The table lists 17 crystals of two elements together with their densities, as calculated with PBEsol+D4 in Quantum ESPRESSO. The mean atomic mass in the table follows from the formula alone, so no calculation was needed for it.

| crystal | structure | mean atomic mass (u) | density (g/cm³) |
|---|---|---|---|
| TaRu | P4/mmm | 141 | 15.25 |
| PbO | P4/nmm | 112 | 9.78 |
| MoGe2 | I4/mmm | 80 | 9.17 |
| TiNi | CsCl type | 53 | 6.84 |
| PtSe2 | CdI2 type | 118 | 10.30 |
| AgAu | WC type | 152 | 15.39 |
| MnPt3 | Cu3Au type | 160 | 18.68 |
| MnNi3 | Cu3Au type | 58 | 9.12 |
| SiC | P6_3mc | 20 | 3.26 |
| NbTe2 | CdI2 type | 116 | 7.84 |
| TiPd | P4/mmm | 77 | 8.66 |
| MgS | zinc blende | 28 | 2.11 |
| TiAs | NiAs type | 61 | 6.04 |
| TiMo | Cmmm | 72 | 7.87 |
| MgS | rock salt | 28 | 2.75 |
| SiTe2 | CdI2 type | 94 | 6.19 |
| WMo | Cmmm | 140 | 15.15 |

None of the other crystals reaches the density of MnPt3, which is 18.68 g/cm³, and none goes below that of MgS (zinc blende), which is 2.11 g/cm³. On the whole, the density follows the mean atomic mass upward, although some crystals may not fit the trend. SiTe2 and MnNi3 go against this. The mean atomic mass of SiTe2 is higher (94 u versus 58 u), but its density, 6.19 g/cm³, is lower than the 9.12 g/cm³ of MnNi3. SiTe2 ends up less dense than MnNi3 despite its heavier atoms, because its volume per atom is 25.3 Å³ while that of MnNi3 is 10.5 Å³. The extra room per atom is enough to account for it. MoGe2 and NbTe2 break the tendency too, since NbTe2 reaches the higher mean atomic mass (116 u against 80 u) but ends up with the lower density (7.84 g/cm³ against 9.17 g/cm³). Although the atoms of NbTe2 are heavier than those of MoGe2, NbTe2 is less dense. Each atom in NbTe2 occupies 24.6 Å³, compared with 14.6 Å³ in MoGe2, and that larger volume accounts for the difference.